### Band gap and lattice parameter a of crystals of space group Pmm2

Calculated values of the band gap and lattice parameter a for 12 crystals of space group Pmm2 are summarized below. The calculations used PBEsol+D3 as implemented in SIESTA 5.4.2. The column for the mean atomic mass is derived from the formula rather than from the calculations.

\begin{tabular}{lrrr}
\hline
crystal & band gap (eV) & a (Å) & mean atomic mass (u) \\
\hline
MgHgTeSe & 0.68 & 4.495 & 107.9 \\
Hg4Te3S & 0.00 & 4.472 & 152.2 \\
AlGaIn2Sb4 & 0.18 & 4.470 & 101.7 \\
Cd4Te3S & 0.62 & 4.451 & 108.1 \\
GaIn3Sb3P & 0.00 & 4.424 & 101.3 \\
In6Sb2As3P & 0.00 & 4.385 & 99.0 \\
AlInBiAs & 0.00 & 4.342 & 106.4 \\
ZnHgTeSe & 0.00 & 4.269 & 118.1 \\
Zn4Te3S & 1.06 & 4.179 & 84.5 \\
Al6Sb2As3P & 0.80 & 4.107 & 55.1 \\
Ga6Sb2As3P & 0.28 & 4.092 & 76.5 \\
MgGa2GeN4 & 0.89 & 3.185 & 36.6 \\
\hline
\end{tabular}

Crystals with a higher mean atomic mass tend to have a larger lattice parameter a as well, although the trend is not strict. An example that departs from the trend is ZnHgTeSe. Its mean atomic mass of 118.1 u lies above the 101.7 u of AlGaIn2Sb4, yet its lattice parameter a is smaller: 4.269 Å against 4.470 Å. The tendency likewise fails for AlInBiAs and GaIn3Sb3P. At 106.4 u, the mean atomic mass of AlInBiAs is higher than the 101.3 u of GaIn3Sb3P, while its lattice parameter a, at 4.342 Å, is smaller than that of GaIn3Sb3P (4.424 Å). For Al6Sb2As3P 4.107 Å, Ga6Sb2As3P 4.092 Å, In6Sb2As3P 4.385 Å, which varies one element down a group of the periodic table, the lattice parameter a rises at some steps and falls at others. The largest lattice parameter a in the table belongs to MgHgTeSe (4.495 Å), and the smallest to MgGa2GeN4 (3.185 Å).